The volume per atom and density of 16 crystals of space group R-3m were calculated with PBE, using the unnamed code, and are collected in the table. Unlike the other quantities, the mean atomic mass is obtained from the formula rather than from the calculations.

| crystal | volume per atom (Å³) | density (g/cm³) | mean atomic mass (u) |
|---|---|---|---|
| La2Re | 36.3 | 7.07 | 154.7 |
| Y | 32.4 | 4.55 | 88.9 |
| GeI | 29.5 | 5.62 | 99.8 |
| Sb2Te4O | 27.3 | 6.69 | 110.0 |
| Mg3Cd2Se5 | 22.0 | 5.22 | 69.3 |
| Na3H2 | 18.3 | 1.29 | 14.2 |
| Tl2Sn2H5 | 18.1 | 6.63 | 72.4 |
| CoSn | 16.5 | 8.93 | 88.8 |
| Ca2B3 | 14.9 | 2.50 | 22.5 |
| SnC2 | 13.7 | 5.79 | 47.6 |
| Mg2Si3N3 | 13.6 | 2.68 | 21.9 |
| InB3 | 12.0 | 5.09 | 36.8 |
| HfB2 | 11.7 | 9.43 | 66.7 |
| MnO | 11.5 | 5.14 | 35.5 |
| CaC6 | 10.5 | 2.53 | 16.0 |
| HfSbH5 | 9.3 | 7.80 | 43.6 |

The density ranges from 1.29 g/cm³ for Na3H2 to 9.43 g/cm³ for HfB2. Crystals with a higher density tend to have a higher mean atomic mass. Comparing HfSbH5 with Y gives a counterexample. The density of HfSbH5 (7.80 g/cm³) exceeds that of Y (4.55 g/cm³), while the mean atomic mass of HfSbH5 (43.6 u) is lower than that of Y (88.9 u). Although its atoms are heavier, Y is the less dense of the two, because they take up more room, 32.4 Å³ per atom against 9.3 Å³ for HfSbH5. As density is the mean atomic mass divided by the volume per atom, this accounts fully for the difference. HfB2 and GeI do not follow the tendency either. The density of HfB2 (9.43 g/cm³) is higher than that of GeI (5.62 g/cm³), and the mean atomic mass of HfB2 (66.7 u) is nevertheless lower than that of GeI (99.8 u). The lower density of GeI relative to HfB2, despite its heavier atoms, follows entirely from its volume per atom, 29.5 Å³ compared with 11.7 Å³. A mean density of 7.12 g/cm³ is found for the 3 crystals that contain tin, against 5.05 g/cm³ for the rest.